Computed values for crystals that contain cadmium: formation energy and minimum optical phonon frequency

The table below gives the formation energy and minimum optical phonon frequency of 8 crystals that contain cadmium, calculated with PBEsol in VASP. The mean atomic mass requires no calculation, being determined by the formula.

| crystal | structure | formation energy (eV/atom) | mean atomic mass (u) | min. optical phonon at Γ (cm⁻¹) |
|---|---|---|---|---|
| Cd2Pt | antifluorite | -0.16 | 140.0 | 125.99 |
| Cd2Pd | I4/mcm | -0.25 | 110.4 | 61.31 |
| SrCd2Ag | P4/mmm | -0.16 | 105.1 | 77.10 |
| TiCdPd2 | P4/mmm | -0.51 | 93.3 | 99.11 |
| Mg2Zn2CdTe5 | Imm2 | -0.55 | 93.0 | 32.11 |
| CsCd4P3 | R-3m | -0.17 | 84.4 | 37.94 |
| ZnCdO2 | Pmc2_1 | -1.25 | 52.4 | 51.95 |
| Mg10CdPb | P-62m | -0.04 | 46.9 | 50.85 |

Where the minimum optical phonon frequency is higher, the mean atomic mass is generally higher too. The tendency does not hold for TiCdPd2 and Cd2Pd. Here the crystal with the higher minimum optical phonon frequency, TiCdPd2 (99.11 cm⁻¹ against 61.31 cm⁻¹), has the lower mean atomic mass (93.3 u against 110.4 u).